**Point defects in crystals that contain oxygen and their substitution energy and maximum gap near the Fermi level**

The following table holds calculated substitution energy and maximum gap near the Fermi level for 8 point defects in crystals that contain oxygen. GPAW was used with LDA for all of them.

| crystal | crystal structure | defect | substitution energy (eV) | max. gap near the Fermi level (eV) |
|---|---|---|---|---|
| SiO2 | P4_2/mnm | Pd-doped, cell of 24 atoms | 7.73 | 2.41 |
| SiGeO4 | I4_1md | B-doped, cell of 36 atoms | 2.23 | 3.40 |
| ZrO2 | P4_2/nmc | Nb-doped, cell of 24 atoms | 3.42 | 3.56 |
| BaSnO3 | cubic perovskite | Cl-doped, cell of 40 atoms | 3.69 | 0.88 |
| SnPbBi2O6 | R3 | La-doped, cell of 40 atoms | -5.78 | 2.05 |
| ScInCu2O4 | P-3m1 | Sn-doped, cell of 32 atoms | 6.33 | 0.65 |
| K2TaNbO6 | P4/mmm | Zr-doped, cell of 40 atoms | 1.11 | 1.54 |
| CaHf2O5 | Cmcm | N-doped, cell of 32 atoms | 5.91 | 3.82 |

Compare the maximum gap near the Fermi level with the substitution energy. No clear pattern appears.

The defect energies assume neutral defects. They also assume that atoms go to or come from the pure elements.